We calculate the formation energy and maximum atomic spin moment of 8 crystals of two elements. We use PBE and run the calculations in SIESTA 5.4.2. The table below shows the results. No calculation gives the mean atomic mass. We take it from the formula.

```
crystal	structure	formation energy (eV/atom)	max. spin moment of an atom (μB)	mean atomic mass (u)
Ni2Pt	P-3m1	0.00	0.8	104.16
FeO	NiAs type	-0.99	3.6	35.92
Fe3Pd2	P4/mmm	-0.05	3.1	76.08
CoRh	WC type	0.05	1.9	80.92
Co3Rh	Cmmm	0.07	1.8	69.93
ScFe5	P6/mmm	-0.05	2.1	54.03
Fe2Ni3	I4/mmm	-0.07	2.6	57.55
FeNi2	P-6m2	-0.01	2.5	57.74
```

FeO shows the lowest formation energy, −0.99 eV/atom. Co3Rh shows the highest, 0.07 eV/atom. Crystals with a larger maximum atomic spin moment mostly have a lower formation energy. Fe2Ni3 has a maximum atomic spin moment of 2.6 μB and a formation energy of −0.07 eV/atom. Fe3Pd2 has a larger maximum atomic spin moment, 3.1 μB. Its formation energy, −0.05 eV/atom, is nonetheless higher. This pair goes against the trend.